The table lists work function, density of states near the Fermi level and surface energy for 11 films with (110) faces that contain vanadium. All values were obtained from PBEsol calculations in GPAW.

<table>
<tr><th>crystal</th><th>crystal structure</th><th>film</th><th>work function (eV)</th><th>DOS within 0.2 eV of the Fermi level (states/eV per atom)</th><th>surface energy (J/m²)</th></tr>
<tr><td>Ta2V(110)</td><td>I4/mmm</td><td>11.2 Å</td><td>4.796</td><td>1.4</td><td>2.582</td></tr>
<tr><td>TaVRu2(110)</td><td>P4/mmm</td><td>4.1 Å</td><td>4.554</td><td>1.3</td><td>2.830</td></tr>
<tr><td>V2MnFe(110)</td><td>P4/mmm</td><td>6.0 Å</td><td>4.825</td><td>1.0</td><td>3.075</td></tr>
<tr><td>VWSi2Ge2(110)</td><td>P4/mmm</td><td>6.8 Å</td><td>4.338</td><td>0.9</td><td>2.175</td></tr>
<tr><td>VNi2(110)</td><td>Immm</td><td>10.2 Å</td><td>4.987</td><td>0.9</td><td>2.571</td></tr>
<tr><td>TiVMnCo(110)</td><td>P4mm</td><td>8.2 Å</td><td>4.552</td><td>0.8</td><td>2.619</td></tr>
<tr><td>YVRu2(110)</td><td>P4/mmm</td><td>4.4 Å</td><td>3.687</td><td>0.8</td><td>1.732</td></tr>
<tr><td>ScVSi4(110)</td><td>F222</td><td>6.2 Å</td><td>3.956</td><td>0.7</td><td>2.037</td></tr>
<tr><td>VW2Si6(110)</td><td>Immm</td><td>8.8 Å</td><td>5.035</td><td>0.6</td><td>2.510</td></tr>
<tr><td>Ta2VC3(110)</td><td>I4/mmm</td><td>6.5 Å</td><td>3.760</td><td>0.5</td><td>1.732</td></tr>
<tr><td>Ti2VC2N(110)</td><td>I4mm</td><td>8.4 Å</td><td>3.711</td><td>0.3</td><td>1.531</td></tr>
</table>

The highest density of states near the Fermi level in the table belongs to Ta2V(110) (1.4 states/eV per atom), the lowest to Ti2VC2N(110) (0.3 states/eV per atom). Where the surface energy is higher, the density of states near the Fermi level is usually higher too. An exception is VW2Si6(110), whose surface energy of 2.510 J/m² exceeds that of YVRu2(110) (1.732 J/m²), yet whose density of states near the Fermi level (0.6 states/eV per atom) is lower than that of YVRu2(110) (0.8 states/eV per atom). Crystals that contain tantalum (3 in total) have a mean density of states near the Fermi level of 1.1 states/eV per atom, against 0.8 states/eV per atom for the others. For Ta2V(110) and TiVMnCo(110), the surface energies almost coincide at 2.582 J/m² and 2.619 J/m², while the densities of states near the Fermi level are 1.4 states/eV per atom and 0.8 states/eV per atom.